# The lattice parameter a, c-axis phonon-limited resistivity at 300 K, longitudinal speed of sound and maximum zone-centre phonon frequency without LO shift of crystals of space group R32, as calculated

Below, the lattice parameter a, c-axis phonon-limited resistivity at 300 K, longitudinal speed of sound and maximum zone-centre phonon frequency without LO shift are listed for 11 crystals of space group R32. These values were obtained from calculations with PBEsol in the unnamed code.

```
crystal,a (Å),c-axis phonon-limited resistivity at 300 K (μΩ cm),longitudinal speed of sound (km/s),"max. phonon at Γ, no LO shift (cm⁻¹)"
InAg5,5.013,4,3.8,167.6
Ti3W5,7.054,140,4.6,319.3
InPd5,4.799,13,4.7,211.4
Nb3W5,7.216,48,4.9,275.1
W5Mo3,7.100,17,5.4,278.2
Al2W3Mo3,6.981,24,6.0,353.7
Al2Ru3Mo3,6.886,49,6.3,342.2
PtRu5,4.683,11,6.4,250.5
IrRu5,4.672,6,6.7,261.9
VW2N3,4.871,12,7.3,612.9
Al5Mo,4.907,18,7.6,405.0
```

A tendency can be seen for the c-axis phonon-limited resistivity at 300 K to be higher where the lattice parameter a is larger. An exception is seen with InAg5 and InPd5: InAg5 has the larger lattice parameter a (5.013 Å against 4.799 Å), yet its c-axis phonon-limited resistivity at 300 K (4 μΩ cm) is lower than that of InPd5 (13 μΩ cm).

The tendency is also broken by W5Mo3 and Al2Ru3Mo3. Although a larger lattice parameter a is found for W5Mo3 (7.100 Å, compared with 6.886 Å for Al2Ru3Mo3), its c-axis phonon-limited resistivity at 300 K, 17 μΩ cm, is lower than the 49 μΩ cm of Al2Ru3Mo3. Of all crystals listed, Ti3W5 has the highest c-axis phonon-limited resistivity at 300 K, at 140 μΩ cm, and InAg5 the lowest, at 4 μΩ cm. A clear difference in c-axis phonon-limited resistivity at 300 K (140 μΩ cm against 17 μΩ cm) is found between Ti3W5 and W5Mo3, even though their lattice parameters a (7.054 Å and 7.100 Å) are close.